The values of outward shift of the neighbours, maximum shift of a host atom and defect formation energy shown here for 13 gallium vacancies come from MACE-MPA-0+D3(BJ) calculations carried out in MACE 0.3.16.

<table>
<tr><th>crystal</th><th>crystal structure</th><th>defect</th><th>mean outward shift of neighbours (Å)</th><th>max. shift of a host atom (Å)</th><th>defect formation energy (eV)</th></tr>
<tr><td>AlGa2N3</td><td>P3m1</td><td>Ga vacancy (site 3 of 4), cell of 35 atoms</td><td>0.22</td><td>0.28</td><td>7.0</td></tr>
<tr><td>Ga3InS4</td><td>P3m1</td><td>Ga vacancy (site 2 of 3), cell of 31 atoms</td><td>0.19</td><td>1.49</td><td>3.0</td></tr>
<tr><td>InGaZnO4</td><td>R3m</td><td>Ga vacancy, cell of 27 atoms</td><td>0.19</td><td>0.48</td><td>8.4</td></tr>
<tr><td>GaInP2</td><td>Cm</td><td>Ga vacancy (site 1 of 3), cell of 35 atoms</td><td>-0.11</td><td>0.15</td><td>2.8</td></tr>
<tr><td>AlGa2SbP2</td><td>Imm2</td><td>Ga vacancy (next to 4 P), −2.25% biaxial strain in the (001) plane, cell of 29 atoms</td><td>-0.15</td><td>0.16</td><td>2.9</td></tr>
<tr><td>GaAlP2</td><td>R3m</td><td>Ga vacancy, cell of 27 atoms</td><td>-0.16</td><td>0.17</td><td>3.0</td></tr>
<tr><td>Ga4InP5</td><td>Imm2</td><td>Ga vacancy (site 1 of 2), cell of 29 atoms</td><td>-0.19</td><td>0.22</td><td>2.8</td></tr>
<tr><td>Al2Ga2BP5</td><td>R3m</td><td>Ga vacancy (site 1 of 2), cell of 29 atoms</td><td>-0.26</td><td>0.28</td><td>2.8</td></tr>
<tr><td>GaAs</td><td>wurtzite</td><td>Ga vacancy, cell of 35 atoms</td><td>-0.26</td><td>0.27</td><td>2.5</td></tr>
<tr><td>Ga8Te2Se3S3</td><td>P1</td><td>Ga vacancy (site 5 of 8), cell of 31 atoms</td><td>-0.27</td><td>1.17</td><td>2.2</td></tr>
<tr><td>Ga4TeSeS2</td><td>–</td><td>Ga vacancy (next to 1 Ga, 2 S and 1 Se), sheet, cell of 31 atoms</td><td>-0.28</td><td>1.26</td><td>2.1</td></tr>
<tr><td>Ga3InSe3S</td><td>P3m1</td><td>Ga vacancy (next to 1 Ga and 3 Se), cell of 31 atoms</td><td>-0.32</td><td>1.27</td><td>2.5</td></tr>
<tr><td>GaSe</td><td>R3m</td><td>Ga vacancy (site 1 of 2), cell of 27 atoms</td><td>-0.35</td><td>1.17</td><td>2.3</td></tr>
</table>

The outward shift of the neighbours ranges from -0.35 Å for the Ga vacancy in GaSe up to 0.22 Å for the Ga vacancy in AlGa2N3. A larger outward shift of the neighbours tends to go with a higher defect formation energy, although not in every case. Comparing the Ga vacancy in GaInP2 and the Ga vacancy in GaAlP2 shows an exception. The outward shift of the neighbours is larger for the Ga vacancy in GaInP2 (-0.11 Å) than for the Ga vacancy in GaAlP2 (-0.16 Å). The defect formation energy, however, is lower for the Ga vacancy in GaInP2 (2.8 eV) than for the Ga vacancy in GaAlP2 (3.0 eV). Likewise, the Ga vacancy in Ga8Te2Se3S3 and the Ga vacancy in Ga3InSe3S do not follow the trend. The outward shift of the neighbours of the Ga vacancy in Ga8Te2Se3S3 is larger, at -0.27 Å against -0.32 Å for the Ga vacancy in Ga3InSe3S, yet the defect formation energy of the Ga vacancy in Ga8Te2Se3S3, 2.2 eV, is lower than that of the Ga vacancy in Ga3InSe3S, 2.5 eV. Taking only the 4 crystals that contain selenium, the mean outward shift of the neighbours is -0.30 Å. For the others it is -0.06 Å. The defects carry no charge, and atoms are exchanged with the pure elements when computing their energies.